Below are the basal-plane lattice thermal conductivity at 300 K, minimum direct gap and formation energy of 7 crystals of space group I-4m2. All values come from r2SCAN calculations run in the unnamed code.

| crystal | basal-plane lattice thermal conductivity at 300 K (W/(m K)) | minimum direct gap (eV) | formation energy (eV/atom) |
|---|---|---|---|
| AlGa2In2N5 | 96 | 1.2 | -0.56 |
| Ga3In2N5 | 91 | 0.9 | -0.37 |
| GaIn2N3 | 78 | 0.3 | -0.23 |
| AlGa2In2As5 | 23 | 0.8 | -0.45 |
| AlGa2In2Sb5 | 16 | 0.4 | -0.23 |
| Mg2Zn2CdS5 | 12 | 2.6 | -1.22 |
| Mg2Zn2CdTe5 | 8 | 1.9 | -0.75 |

There is an inverse tendency: where the minimum direct gap is larger, the formation energy is usually lower. Compare Ga3In2N5 and AlGa2In2As5: the minimum direct gap is 0.9 eV for Ga3In2N5 and 0.8 eV for AlGa2In2As5, so Ga3In2N5 has the larger minimum direct gap. Its formation energy is nevertheless higher, at -0.37 eV/atom against -0.45 eV/atom.